Computed density, elastic constant C11 and transverse speed of sound for crystals that contain mercury

For 13 crystals that contain mercury, the density, elastic constant C11 and transverse speed of sound were calculated with PBE using GPAW, and the results are given in the table.

```
crystal	density (g/cm³)	C11 (GPa)	transverse speed of sound (km/s)
MgHgS2 (P3m1)	4.80	77.02	1.87
ZnCdHgS3 (P3m1)	5.41	84.03	1.91
ZnHgS2 (P3m1)	5.84	81.94	1.92
Zn2HgTeSe2 (P3m1)	6.15	75.24	1.79
CdHgSeS (P3m1)	6.21	68.42	1.54
HgCdSe2 (P-4m2)	6.47	68.00	1.49
HgCdTe2 (P3m1)	6.49	52.16	1.42
HgS (zinc blende)	7.13	61.23	1.47
Hg3TeSeS (P3m1)	7.39	62.22	1.34
HgTe (zinc blende)	7.42	44.56	1.34
HgSe (zinc blende)	7.53	52.31	1.35
CsHg2 (cubic Laves)	7.66	15.80	0.67
LuHg (CsCl type)	12.72	92.49	1.50
```

Crystals with a higher density tend to have a lower transverse speed of sound. The tendency does not hold for LuHg and Hg3TeSeS. With a density of 12.72 g/cm³, LuHg exceeds Hg3TeSeS (7.39 g/cm³), but its transverse speed of sound, 1.50 km/s, is higher than that of Hg3TeSeS, 1.34 km/s.

In the sequence HgS 7.13 g/cm³, HgSe 7.53 g/cm³, HgTe 7.42 g/cm³, only one element changes, moving down its group, yet the density neither increases nor decreases throughout. The highest density in the table is found for LuHg (12.72 g/cm³), and the lowest density for MgHgS2 (4.80 g/cm³). Volumes obtained with PBE usually exceed the measured values slightly. The densities are correspondingly slightly too low.